The work function and mean nearest-neighbour distance of 18 films with (010) faces were calculated with r2SCAN in the unnamed code, and the results are collected in the following table.

```
crystal           crystal structure                    film  work function (eV)  mean nearest-neighbour distance (Å)
InBi(010)                      Immm                  18.6 Å                 4.0                                3.044
TiW(010)                       Cmmm                  11.3 Å                 4.6                                2.688
TiW2(010)                      Cmmm                  20.2 Å                 4.6                                2.682
VSn2(010)                      Fddd                   7.1 Å                 4.2                                2.674
Ta3WMo2(010)                   Amm2                   9.6 Å                 3.9                                2.613
VW3(010)                       Cmmm                   4.4 Å                 4.7                                2.574
Hf3CoPd2Ge3(010)               Amm2                  17.7 Å                 3.7                                2.565
MoAs2(010)                     C2/m                   4.9 Å                 4.8                                2.555
Nb2AsP(010)                    Imm2                  11.9 Å                 4.6                                2.530
Al3CoRhRu(010)                 Amm2                   4.1 Å                 4.8                                2.492
TiPtSi(010)                    Pnma                   5.7 Å                 4.6                                2.445
WP2(010)                       C2/m                   6.3 Å                 4.9                                2.379
VCrAs2(010)                  Pmc2_1                  12.3 Å                 3.4                                2.366
Pb5S2O8(010)                      –  15 Å, S at the surface                 6.3                                2.176
HfTi2CN2(010)                  Imm2                   6.5 Å                 2.9                                2.112
ScWO4(010)                     Cmmm                   3.5 Å                 3.6                                1.973
NbWO4(010)                     Cmmm                   3.5 Å                 5.1                                1.956
TiNbO4(010)                    Cmmm                  10.0 Å                 4.1                                1.933
```

No clear relation between work function and mean nearest-neighbour distance is apparent in this table.